We ran PET-OMat-S calculations in UPET 0.3.1 for 10 crystals of space group P4/nmm, and the table shows the resulting Young's modulus, mean nearest-neighbour distance and transverse speed of sound. Mean atomic masses are taken from the formulas and are not part of the calculated output.

| crystal | Young's modulus (GPa) | mean nearest-neighbour distance (Å) | transverse speed of sound (km/s) | mean atomic mass (u) |
|---|---|---|---|---|
| LiBeAs | 100.6 | 2.4354 | 3.4 | 30.29 |
| LiMnAs | 90.1 | 2.5128 | 2.6 | 45.60 |
| LiBeSb | 47.2 | 2.6476 | 2.1 | 45.90 |
| NbRuN | 378.5 | 2.1149 | 4.0 | 69.33 |
| LiBeBi | 41.1 | 2.7078 | 1.6 | 74.98 |
| CoPdGe | 127.6 | 2.3968 | 2.2 | 79.33 |
| CoRh | 284.4 | 2.5281 | 3.3 | 80.92 |
| TiCuW | 208.2 | 2.6443 | 2.7 | 98.42 |
| CoPt | 237.6 | 2.5514 | 2.4 | 127.01 |
| GaIrRe6 | 250.0 | 2.6739 | 2.2 | 172.40 |

Looking at mean nearest-neighbour distance and transverse speed of sound side by side, most crystals with a larger mean nearest-neighbour distance show a lower transverse speed of sound. One exception is TiCuW. Its mean nearest-neighbour distance is larger than that of CoPdGe (2.6443 Å against 2.3968 Å), yet its transverse speed of sound is higher (2.7 km/s against 2.2 km/s). The transverse speed of sound spans from 1.6 km/s for LiBeBi up to 4.0 km/s for NbRuN.